Calculated volume per atom and c-axis product of resistivity and mean free path of crystals of the WC type

For 6 crystals of the WC type, the volume per atom and c-axis product of resistivity and mean free path listed here come from calculations with r2SCAN, carried out in VASP.

| crystal | volume per atom (Å³) | c-axis product of resistivity and mean free path (×10⁻¹⁶ Ω m²) |
|---|---|---|
| WP | 14.5 | 8.3 |
| RuOs | 13.8 | 4.2 |
| WC | 10.4 | 29.9 |
| PtRu | 14.5 | 5.1 |
| RuRe | 14.1 | 5.0 |
| MoP | 14.4 | 9.2 |

Knowing the c-axis product of resistivity and mean free path of a crystal here says little about its volume per atom, as the two do not follow each other in any clear way.